### Calculated densities of states near the Fermi level for crystals that contain tin

The densities of states near the Fermi level in this table come from r2SCAN calculations in VASP and cover 11 crystals that contain tin. Before these calculations, the structures had been relaxed with r2SCAN+D3(BJ). The mean atomic mass is not a calculated result. It follows from the formula.

```
crystal           DOS within 0.2 eV of the Fermi level (states/eV per atom)  mean atomic mass (u)
ZnCu2SnO4 (P4mm)                                                      0.254                    47
SnSe2 (R3m)                                                           0.249                    92
NbSnSe4 (C2/m)                                                        0.411                    88
TaSnSe4 (P2/m)                                                        0.402                   103
NbSnS4 (P3m1)                                                         0.373                    57
NbSn2SeS5 (P3m1)                                                      0.276                    63
ZnCdSn2O4 (Pmm2)                                                      0.104                    60
NbSnS4 (C2/m)                                                         0.420                    57
CuSnO2 (P4mm)                                                         0.297                    54
VSnSe2S2 (Pm)                                                         0.391                    65
TaSnS4 (P3m1)                                                         0.322                    71
```

Between mean atomic mass and density of states near the Fermi level there is no clear pattern in this table. Mean density of states near the Fermi level: 0.218 states/eV per atom for the 3 crystals that contain oxygen, 0.355 states/eV per atom for all others. Whether these crystals can all be made is outside what the calculations show, and a few of them exist only on paper.